# Films that contain carbon: minimum direct gap and electron affinity

This brief collects calculated values of minimum direct gap and electron affinity for 9 films that contain carbon. All calculations were done with HSEsol in VASP. These calculations start from structures that had already been relaxed with PBEsol.

\begin{tabular}{lrrrr}
\hline
crystal & crystal structure & film & minimum direct gap (eV) & electron affinity (eV) \\
\hline
SiC(11-20) & wurtzite & 10.8 Å, H-capped & 3.6 & 2.1 \\
Al2CO(11-20) & P-6m2 & 8.6 Å & 3.5 & 2.5 \\
SnC(10-10) & P6\_3mc & 12.3 Å, H-capped & 2.5 & 2.5 \\
Al4C3(11-20) & R-3m & 8.3 Å & 1.9 & 3.6 \\
TiSiC2(11-20) & P3m1 & 9.7 Å & 1.7 & 3.0 \\
Al6SeC3S2(10-10) & P31m & 5.2 Å & 1.6 & 3.4 \\
VInC2(11-20) & R3m & 10.2 Å & 1.1 & 3.6 \\
Si3GeC2(010) & Cc & 15.1 Å & 1.0 & 5.0 \\
Si3PbC4(11-20) & P3m1 & 8.1 Å & 0.8 & 3.9 \\
\hline
\end{tabular}

Crystals with a larger electron affinity tend to have a smaller minimum direct gap. For Al4C3(11-20) and Al6SeC3S2(10-10), the relation is reversed. The electron affinity of Al4C3(11-20) is larger (3.6 eV against 3.4 eV), but its minimum direct gap is larger (1.9 eV against 1.6 eV).